Crystals that contain hafnium, calculated volume per atom, density and formation energy

Unnamed-code calculations with HSE06 give the volume per atom, density and formation energy listed here for 15 crystals that contain hafnium. The mean atomic mass is not a calculated result. It follows from the formula.

```
crystal	structure	volume per atom (Å³)	mean atomic mass (u)	density (g/cm³)	formation energy (eV/atom)
CaHfF6	Fm-3m	19.42	42	3.55	-4.0484
HfTi3O8	Immm	10.86	38	5.74	-3.2747
ZrHfTi2Si4	Pm	15.91	60	6.23	-0.8814
Ca3ZrHf2N6	C2/m	13.05	54	6.92	-1.6298
Ba3HfTi2O9	P-3m1	13.20	55	6.96	-3.3010
ZrHf2SiC4	P3m1	14.58	66	7.46	-0.2393
ZrHfO4	Pc	11.63	56	7.94	-3.6183
ScHfSb	P4/nmm	22.84	115	8.37	-0.7682
HfNb3N4	I4/mmm	10.77	64	9.89	-1.2156
HfO2	P2_1/c	11.56	70	10.08	-3.6375
Hf2TiC3	I4/mmm	11.74	73	10.40	-0.9845
Hf5Te4	I4/m	24.05	156	10.76	-0.7454
HfO2	Pnma	9.89	70	11.78	-3.5054
Hf4CN3	I4/mmm	11.80	96	13.51	-1.6492
HfW2N	Cmmm	14.56	140	15.98	-0.2760
```

Of all crystals here, HfW2N has the highest density and CaHfF6 the lowest. Crystals with a higher density mostly have a higher mean atomic mass as well. An exception: HfO2 (Pnma) has a higher density than ScHfSb (11.78 g/cm³ against 8.37 g/cm³), while its mean atomic mass is lower (70 u against 115 u). More room per atom explains why ScHfSb is less dense than HfO2 (Pnma) even with heavier atoms: the volume per atom is 22.84 Å³ for ScHfSb and 9.89 Å³ for HfO2 (Pnma).